## Data set: elastic constant C33, longitudinal speed of sound, density and Poisson's ratio of crystals that contain mercury

For each of 7 crystals that contain mercury, the file records the elastic constant C33, longitudinal speed of sound, density and Poisson's ratio as calculated with PET-OMAD-S using UPET.

| crystal | structure | C33 (GPa) | longitudinal speed of sound (km/s) | density (g/cm³) | Poisson's ratio |
|---|---|---|---|---|---|
| MgHg2Te3 | I-4m2 | 41.5 | 2.688 | 6.55 | 0.3960 |
| Cd2HgSe3 | I-4m2 | 60.8 | 3.295 | 6.46 | 0.3703 |
| Cu2HgBr4 | I-42m | 19.1 | 2.097 | 5.79 | 0.3387 |
| ZnCd2HgS4 | P-4m2 | 80.3 | 4.035 | 5.49 | 0.3595 |
| ZnCd2HgSe2S2 | R3m | 97.9 | 3.714 | 5.90 | 0.3590 |
| Zn2CdHg3Se3S3 | P31m | 101.3 | 3.534 | 6.61 | 0.3589 |
| Cu2HgI4 | I-42m | 22.3 | 2.172 | 6.21 | 0.3015 |

There is a broad tendency for a higher elastic constant C33 to go with a higher longitudinal speed of sound. One counter-example is Zn2CdHg3Se3S3, whose elastic constant C33 of 101.3 GPa is higher than the 80.3 GPa of ZnCd2HgS4. Even so, its longitudinal speed of sound is lower, at 3.534 km/s compared with 4.035 km/s. At 101.3 GPa, the elastic constant C33 of Zn2CdHg3Se3S3 is the highest in the table, whereas that of Cu2HgBr4, at 19.1 GPa, is the lowest. The mean elastic constant C33 is 85.1 GPa for the 4 crystals that contain cadmium and 27.6 GPa for those that do not. Please bear in mind that some of these crystals exist only on paper, and calculations like these do not show which can be made.